**Minimum direct gaps in crystals with the rock-salt structure**

Here we collect the minimum direct gaps of 8 crystals with the rock-salt structure. The values come from calculations with HSE03, run in VASP. Before these calculations, the structures were relaxed with a different method, PBEsol. The mean atomic mass comes from the chemical formula, not from the calculations.

| crystal | mean atomic mass (u) | minimum direct gap (eV) |
|---|---|---|
| KH | 20.1 | 4.26 |
| RbH | 43.2 | 3.63 |
| SrS | 59.8 | 3.70 |
| SrSe | 83.3 | 3.47 |
| CuBr | 71.7 | 3.41 |
| MgO | 20.2 | 6.16 |
| SrO | 51.8 | 4.60 |
| SrTe | 107.6 | 3.03 |

In this table, the minimum direct gap of MgO is the largest, at 6.16 eV. That of SrTe is the smallest, at 3.03 eV. The minimum direct gap and the mean atomic mass tend to move in opposite directions. A larger minimum direct gap usually goes with a lower mean atomic mass. An exception is SrS. Its minimum direct gap of 3.70 eV is larger than the 3.63 eV of RbH. Its mean atomic mass of 59.8 u is higher than the 43.2 u of RbH.